## Films that contain aluminium: calculated maximum atomic spin moment and density of states near the Fermi level

Here we compare 8 films that contain aluminium in terms of their maximum atomic spin moment and density of states near the Fermi level. The values were computed with r2SCAN, using VASP. The crystal structures had been relaxed beforehand with PBEsol.

```
crystal	crystal structure	film	max. spin moment of an atom (μB)	DOS within 0.2 eV of the Fermi level (states/eV per atom)
AlCo(10-10)	R-3m	5.4 Å	1.7	0.39
MnAlGe(001)	P4/nmm	17.5 Å	3.1	0.47
Al3Co(11-20)	R-3m	5.6 Å	1.6	0.50
VAl3(100)	I4/mmm	5.6 Å	1.7	0.53
AlCo2Cu2(110)	Imm2	8.3 Å	1.9	0.54
MnAl(101)	P4/mmm	6.4 Å	3.4	0.57
AlFe3Co2(110)	P4/mmm	5.9 Å	3.1	0.72
AlNi3(311)	Cu3Au type	5.3 Å	0.6	0.79
```

The density of states near the Fermi level is highest for AlNi3(311) (0.79 states/eV per atom) and lowest for AlCo(10-10) (0.39 states/eV per atom). The maximum atomic spin moment does not follow the density of states near the Fermi level in any recognisable way across this set.